**Computed elastic constant C13, density and elastic constant C44 for crystals of space group P-3m1 that contain boron**

For this table we took 8 crystals of space group P-3m1 that contain boron and ran PET-OMat-S calculations in UPET to get their elastic constant C13, density and elastic constant C44.

| crystal | C13 (GPa) | density (g/cm³) | C44 (GPa) |
|---|---|---|---|
| Ti4BS2N | 108.44 | 4.567 | 145.2 |
| Hf4In2BO | 80.29 | 11.044 | 60.0 |
| Hf4BS2N | 93.19 | 10.974 | 125.1 |
| Zr4BS2N | 97.75 | 5.981 | 120.2 |
| Zr2BC | 131.30 | 6.165 | 157.6 |
| Co3B | 190.94 | 8.117 | 88.8 |
| Zr4In2BO | 76.49 | 6.820 | 51.3 |
| Hf4Mo2BN | 124.04 | 12.025 | 23.2 |

As a tendency rather than a strict rule, the crystals with the higher elastic constants C44 had the lower densities. Hf4BS2N and Zr4In2BO were among the cases that broke the trend. With 125.1 GPa, Hf4BS2N had an elastic constant C44 that was higher than the 51.3 GPa of Zr4In2BO, and still its density of 10.974 g/cm³ was higher than the 6.820 g/cm³ of Zr4In2BO.